# Results for phosphorus-doped crystals that contain arsenic: distance to the site's neighbours and change in volume per atom

We calculated the distance to the site's neighbours and change in volume per atom of 6 phosphorus-doped crystals that contain arsenic with GFN1-xTB in tblite. The table reports the results.

<table>
<tr><th>crystal</th><th>crystal structure</th><th>defect</th><th>mean distance to neighbours (Å)</th><th>change in volume (%)</th></tr>
<tr><td>Al2GaAs3</td><td>Imm2</td><td>P-doped, cell of 30 atoms</td><td>2.40</td><td>-0.377</td></tr>
<tr><td>GaAlAs2</td><td>P-4m2</td><td>P-doped, cell of 32 atoms</td><td>2.40</td><td>-0.381</td></tr>
<tr><td>Al2Ga2BiAs3</td><td>Pm</td><td>P-doped, cell of 32 atoms</td><td>2.51</td><td>-0.444</td></tr>
<tr><td>Al2Ga3SbAs4</td><td>R3m</td><td>P-doped, cell of 30 atoms</td><td>2.43</td><td>-0.510</td></tr>
<tr><td>BAs</td><td>zinc blende</td><td>P-doped, cell of 54 atoms</td><td>2.01</td><td>-0.231</td></tr>
<tr><td>GaAs</td><td>zinc blende</td><td>P-doped, cell of 32 atoms</td><td>2.45</td><td>-0.535</td></tr>
</table>

The distance to the site's neighbours mostly falls as the change in volume per atom rises. Compare P-doped Al2Ga2BiAs3 with P-doped Al2Ga3SbAs4. The change in volume per atom is -0.444 % for P-doped Al2Ga2BiAs3 and -0.510 % for P-doped Al2Ga3SbAs4. The distance to the site's neighbours, however, is 2.51 Å for P-doped Al2Ga2BiAs3 and 2.43 Å for P-doped Al2Ga3SbAs4, so it is larger for P-doped Al2Ga2BiAs3. Among these crystals, P-doped BAs reaches the largest change in volume per atom. The crystal with the smallest change in volume per atom is P-doped GaAs.